## Crystals that contain cobalt: maximum atomic spin moment and formation energy

The table lists the maximum atomic spin moment and formation energy of 14 crystals that contain cobalt, calculated with PBE+U in VASP.

| crystal | max. spin moment of an atom (μB) | formation energy (eV/atom) |
|---|---|---|
| GdFe2CoGe2 (P6/mmm) | 7.04 | -0.249 |
| CoAuO3 (Cmcm) | 2.72 | -0.672 |
| ZnCo5O8 (F-43m) | 2.65 | -1.460 |
| CsNa7Co2O6 (C2/m) | 2.56 | -1.485 |
| NaLuCo6O8 (R-3) | 2.61 | -1.606 |
| Mn3Co2SbO8 (R-3m) | 4.42 | -1.810 |
| RbCoS2O8 (C2/m) | 3.13 | -1.849 |
| MgCoAg2F7 (Ima2) | 3.20 | -2.321 |
| Li2CoOF2 (P4/nmm) | 2.73 | -2.493 |
| LiCo2F6 (P4_2nm) | 3.25 | -2.504 |
| Cs4Co3NiF12 (Im-3m) | 2.79 | -2.586 |
| Ti2CoNiO6 (R3) | 2.71 | -2.621 |
| KFeCoF6 (P321) | 4.41 | -2.666 |
| LuCoO3 (Pnma) | 0.00 | -2.700 |

Sorting by the maximum atomic spin moment does not give any clear pattern in the formation energy. In the table, GdFe2CoGe2 has the highest formation energy, at -0.249 eV/atom, and LuCoO3 has the lowest formation energy, at -2.700 eV/atom.